Each of the 9 point defects in crystals that contain vanadium below was calculated with PBE in SIESTA 5.4.2, and the table gives the resulting maximum atomic spin moment and density of states near the Fermi level. Before these calculations, the structures had been relaxed with PBEsol.

| crystal | crystal structure | defect | max. spin moment of an atom (μB) | DOS within 0.4 eV of the Fermi level (states/eV per atom) |
|---|---|---|---|---|
| TiVO4 | Cmmm | Cr-doped, cell of 24 atoms | 2.44 | 0.33 |
| VBO3 | R-3c | Hf-doped, cell of 40 atoms | 2.05 | 0.38 |
| VGe3 | Pm-3n | 25% Hf | 1.81 | 0.63 |
| ZrVAl6 | P4/mmm | Al-on-V antisite, cell of 32 atoms | 1.47 | 0.49 |
| VTl2CS | P-6m2 | P-doped, cell of 35 atoms | 1.25 | 0.45 |
| Hf2TiVO8 | Cmm2 | V-on-Hf antisite (site 2 of 2), cell of 24 atoms | 1.11 | 0.31 |
| TiV3O8 | C2/m | Bi-doped, cell of 36 atoms | 1.04 | 0.37 |
| VO2 | P4_2/mnm | V vacancy, cell of 23 atoms | 0.84 | 0.30 |
| ScV4N5 | P4/mmm | N vacancy (4-fold site), cell of 29 atoms | 0.12 | 0.55 |

In this table the density of states near the Fermi level and the maximum atomic spin moment show no clear relation. The mean density of states near the Fermi level is 0.34 states/eV per atom for the 5 crystals that contain oxygen and 0.53 states/eV per atom for those that do not.